Computed change in volume per atom and distance to the site's neighbours for point defects in crystals that contain oxygen

For 12 point defects in crystals that contain oxygen, the change in volume per atom and distance to the site's neighbours given below were obtained from PBE calculations carried out in VASP.

| crystal | crystal structure | defect | change in volume (%) | mean distance to neighbours (Å) |
|---|---|---|---|---|
| Si2GeO6 | C2 | 16.7% N | 2.29 | 1.7773 |
| MgZn5O6 | P31m | Al-doped, cell of 36 atoms | −0.14 | 1.8153 |
| Ga2NiO4 | R3m | Fe-doped, cell of 28 atoms | 0.54 | 1.9505 |
| Al2O3 | R-3c | N-doped, cell of 40 atoms | 0.65 | 1.9681 |
| GeSnO4 | I4_1md | 25% Sb | 1.59 | 2.0519 |
| Cd4SiSnO8 | F-43m | 25% Al | −5.34 | 2.0582 |
| Al3GaO6 | R-3 | Cd-doped, cell of 40 atoms | 2.78 | 2.1966 |
| V2Mn2O7 | C2/m | In-doped, cell of 33 atoms | 1.40 | 2.1990 |
| SnPb2O4 | P4_2/mbc | Bi-doped, cell of 28 atoms | 3.12 | 2.2681 |
| LaFe2BiO6 | R3 | Pb-doped, cell of 30 atoms | 6.42 | 2.3069 |
| K2Si2Pb2O7 | P-3 | P-doped, cell of 26 atoms | 5.77 | 2.3483 |
| Al2Ga2SnO8 | C2/m | 12.5% P | 10.46 | 2.6215 |

A larger change in volume per atom is, for most entries, accompanied by a larger distance to the site's neighbours. Si2GeO6 with 16.7% N and Cd4SiSnO8 with 25% Al run counter to this tendency. With 2.29 %, Si2GeO6 with 16.7% N has a larger change in volume per atom than Cd4SiSnO8 with 25% Al with −5.34 %, but a smaller distance to the site's neighbours: 1.7773 Å compared with 2.0582 Å. Al2Ga2SnO8 with 12.5% P and Cd4SiSnO8 with 25% Al mark the two ends of the change in volume per atom range, at 10.46 % and −5.34 % respectively.